Properties of crystals of three elements: mean nearest-neighbour distance and formation energy

This table collects calculated mean nearest-neighbour distance and formation energy for 13 crystals of three elements. All values come from PBEsol calculations carried out in Quantum ESPRESSO 7.5.

| crystal | structure | mean nearest-neighbour distance (Å) | formation energy (eV/atom) |
|---|---|---|---|
| Y3SbP2 | Immm | 2.81 | -1.4755 |
| TaAlCu | Cmmm | 2.73 | -0.1182 |
| RbNbSe3 | Amm2 | 2.62 | -0.8039 |
| WSiGe | P4mm | 2.62 | -0.2195 |
| Ga2IrRu | Heusler | 2.60 | -0.4247 |
| ZrHfNi6 | P-6m2 | 2.49 | -0.5103 |
| ZnSiAs2 | R3m | 2.36 | -0.0679 |
| SrSnO3 | I4/mcm | 2.16 | -2.3245 |
| YScO3 | cubic perovskite | 2.15 | -3.1764 |
| AgBiO2 | P6_3/mmc | 2.12 | -0.7194 |
| VGaO2 | R-3m | 2.00 | -1.8193 |
| CoAuC4 | R-3m | 1.99 | 2.0879 |
| VWO4 | Pmn2_1 | 1.93 | -2.1011 |

The formation energy ranges from -3.1764 eV/atom for YScO3 to 2.0879 eV/atom for CoAuC4. The values give no sign of a systematic link between the formation energy and the mean nearest-neighbour distance. Crystals that contain oxygen, 5 in number, show a mean formation energy of -2.0281 eV/atom, compared with -0.1915 eV/atom for the rest.